The table below lists the formation energy, volume per atom, bulk modulus and Poisson's ratio of 8 crystals of space group R-3 that contain oxygen, as calculated with SevenNet-0 in SevenNet.

\begin{tabular}{lrrrr}
\hline
crystal & formation energy (eV/atom) & volume per atom (Å³) & bulk modulus (GPa) & Poisson's ratio \\
\hline
ScAl3O6 & -3.1280 & 9.504 & 210 & 0.28 \\
AlIn3O6 & -1.8949 & 12.114 & 164 & 0.34 \\
ZnGeO3 & -1.5908 & 10.350 & 163 & 0.40 \\
BaSbO3 & -2.0675 & 15.715 & 128 & 0.33 \\
GePbB2O6 & -1.9983 & 11.415 & 116 & 0.31 \\
La2TiPbO6 & -2.8458 & 15.388 & 97 & 0.33 \\
La2ZrPbO6 & -2.9045 & 16.809 & 89 & 0.31 \\
La2HfPbO6 & -2.9776 & 16.499 & 83 & 0.30 \\
\hline
\end{tabular}

As a broad tendency, the crystals with a higher formation energy are also the ones with a higher Poisson's ratio, though not in every case. Not every pair fits the tendency. The formation energy of GePbB2O6 (-1.9983 eV/atom) is higher than that of La2TiPbO6 (-2.8458 eV/atom), but the Poisson's ratio of GePbB2O6, 0.31, is lower than the 0.33 found for La2TiPbO6.